The following table contains calculated values of mean nearest-neighbour distance and formation energy for 12 crystals of space group R3m. The calculations were carried out in CP2K 2026.2 with LDA. The mean atomic mass is not calculated in the same way as the other columns. It is obtained from the formula alone.

| crystal | mean atomic mass (u) | mean nearest-neighbour distance (Å) | formation energy (eV/atom) |
|---|---|---|---|
| Tl2GePbTe2 | 157.3 | 2.77 | 0.031 |
| Tl3AsSe3 | 132.1 | 2.70 | -0.242 |
| InSbTe3 | 123.9 | 2.96 | -0.200 |
| Zn5Te4S | 86.9 | 2.51 | -0.479 |
| MoAsBr | 83.6 | 2.54 | -0.323 |
| ZnSnAs2 | 83.5 | 2.47 | -0.116 |
| Ga3In2As4N | 75.3 | 2.33 | -0.202 |
| Zn2PBr | 60.4 | 2.33 | -0.482 |
| Cu3AsSeS3 | 55.1 | 2.26 | -0.286 |
| Al2Ga3As3P2 | 55.0 | 2.39 | -0.444 |
| ScZnInO4 | 41.3 | 2.01 | -2.453 |
| Al8SbP7 | 34.7 | 2.36 | -0.549 |

Of all crystals in the table, InSbTe3 has the largest mean nearest-neighbour distance, 2.96 Å, while ScZnInO4 has the smallest mean nearest-neighbour distance, 2.01 Å. When the crystals are compared in pairs, the one with the larger mean nearest-neighbour distance usually also has the higher mean atomic mass. An exception to this tendency is formed by Al8SbP7 and Cu3AsSeS3. The mean nearest-neighbour distance of Al8SbP7 is larger (2.36 Å against 2.26 Å), yet its mean atomic mass (34.7 u) is lower than that of Cu3AsSeS3 (55.1 u).